Below you find the band gap and ionisation energy for 11 films with (001) faces that contain oxygen. The numbers are calculated values. We used LDA in Quantum ESPRESSO. Before these calculations, the structures had been relaxed with PBEsol.

```
crystal           crystal structure                    film  band gap (eV)  ionisation energy (eV)
RbTcO4(001)                  I4_1/a                  13.1 Å           3.54                     7.8
ZrHfO4(001)                       –   8 Å, O at the surface           3.30                     6.7
ZrO2(001)                  P4_2/mnm                   8.1 Å           2.98                     5.5
ScAlSi2O7(001)                    –  9 Å, Sc at the surface           2.45                     3.7
CsSbO2(001)                    C2/c                   7.1 Å           2.43                     4.6
AlInSi2O7(001)                    –  9 Å, In at the surface           2.07                     5.4
Zr3Hf3S4O8(001)                   –   8 Å, S at the surface           1.96                     7.1
Hf2Sn3O10(001)                    –  8 Å, Hf at the surface           1.62                     5.4
Zr3Hf3Se4O8(001)                  –  8 Å, Se at the surface           1.45                     6.6
TiO2(001)                  I4_1/amd                   9.6 Å           1.42                     6.6
GaInO3(001)                    C2/m                  11.8 Å           0.56                     6.9
```

The highest ionisation energy belongs to RbTcO4(001) (7.8 eV). The lowest ionisation energy belongs to ScAlSi2O7(001) (3.7 eV). The ionisation energy and the band gap do not follow each other in any clear way in this set.